Crystals of space group I4/m: mean nearest-neighbour distance, minimum direct gap and formation energy

For each of 9 crystals of space group I4/m, the file records the mean nearest-neighbour distance, minimum direct gap and formation energy as calculated with r2SCAN using VASP.

```
crystal    mean nearest-neighbour distance (Å)  minimum direct gap (eV)  formation energy (eV/atom)
B2Te5                                    2.392                      1.2                      0.1686
Sc4AlN5                                  2.162                      1.6                     -1.9833
Mg5TeSe4                                 2.688                      2.3                     -1.3416
Ca2NbBiO6                                2.113                      2.3                     -2.6218
Sr2NbBiO6                                2.146                      2.5                     -2.7058
Ba2NbBiO6                                2.188                      2.6                     -2.7459
HfTiPb2O6                                2.121                      2.7                     -2.7021
Sr2ZrPbO6                                2.197                      2.9                     -2.7875
TaInPb2O6                                2.136                      2.9                     -2.0974
```

Crystals with a larger minimum direct gap generally have a lower formation energy, although the pattern is not without exceptions. The trend does not hold for TaInPb2O6 and Sr2NbBiO6. Although TaInPb2O6 has the larger minimum direct gap of the two (2.9 eV versus 2.5 eV), its formation energy of -2.0974 eV/atom is higher than that of Sr2NbBiO6 (-2.7058 eV/atom). Moving down the group in the series Ca2NbBiO6 2.3 eV, Sr2NbBiO6 2.5 eV, Ba2NbBiO6 2.6 eV, the minimum direct gap goes up with each step. Taking only the 6 crystals that contain oxygen, the mean minimum direct gap comes to 2.6 eV. The other crystals give a mean of 1.7 eV.